**Computed ionisation energy, electron affinity and band gap of selected films that contain arsenic**

This table collects calculated ionisation energy, electron affinity and band gap for 10 films that contain arsenic, obtained with PBE+D3 in CP2K. All structures used here had first been relaxed with PBEsol.

```
crystal            crystal structure                    film  ionisation energy (eV)  electron affinity (eV)  band gap (eV)
AlInAsP(11-20)                  P3m1                   4.1 Å                    5.70                    3.77          1.931
GaIn4As3P2(11-20)                R3m                   4.2 Å                    5.24                    3.59          1.647
Al2SbAs(11-20)                  P3m1                   8.4 Å                    5.17                    3.85          1.323
Si2As2O(010)                  Cmc2_1                  12.6 Å                    5.11                    4.57          0.535
AlGa2As3(11-20)                 P3m1                   8.0 Å                    5.10                    4.06          1.039
GaIn4As2P3(11-20)                R3m                   6.2 Å                    5.10                    4.60          0.504
MgGeAsP(11-20)                   R3m                   8.0 Å                    4.95                    4.54          0.401
GaAs(11-20)                 wurtzite                  12.0 Å                    4.86                    3.70          1.162
Si6As2N4O3(010)                    –  8 Å, As at the surface                    4.81                    4.04          0.778
Ga3Sb2As(11-20)                 P3m1                   8.5 Å                    4.61                    3.91          0.693
```

As a tendency, the band gap decreases as the electron affinity increases, so crystals with a larger electron affinity mostly show a smaller band gap. AlGa2As3(11-20) goes against this tendency: its electron affinity is larger than that of Ga3Sb2As(11-20) (4.06 eV against 3.91 eV), yet its band gap is larger (1.039 eV against 0.693 eV). The electron affinity of GaIn4As2P3(11-20), 4.60 eV, is the largest value in the table, and that of GaIn4As3P2(11-20), 3.59 eV, is the smallest.